The calculations used PBEsol as implemented in the unnamed code. They were carried out for 6 crystals of space group P6_3/mmc that contain tin. The table gives the resulting density of states near the Fermi level, longitudinal speed of sound and elastic constant C33.

| crystal | DOS within 0.2 eV of the Fermi level (states/eV per atom) | longitudinal speed of sound (km/s) | C33 (GPa) |
|---|---|---|---|
| V2SnC | 0.7 | 5.922 | 272 |
| Zr2SnC | 0.4 | 5.925 | 250 |
| MnNiSn | 0.7 | 4.654 | 246 |
| ZrNi2Sn | 0.7 | 5.428 | 246 |
| Pt2Sn3 | 0.3 | 3.752 | 208 |
| Mg2PtSn | 0.2 | 4.256 | 171 |

The longitudinal speed of sound ranges from 3.752 km/s for Pt2Sn3 to 5.925 km/s for Zr2SnC. The longitudinal speed of sound and the elastic constant C33 tend to rise together. This holds for most, though not necessarily all, entries. Zr2SnC does not fit this pattern when set beside V2SnC. Its longitudinal speed of sound is higher, 5.925 km/s against 5.922 km/s. Its elastic constant C33 is lower, 250 GPa against 272 GPa.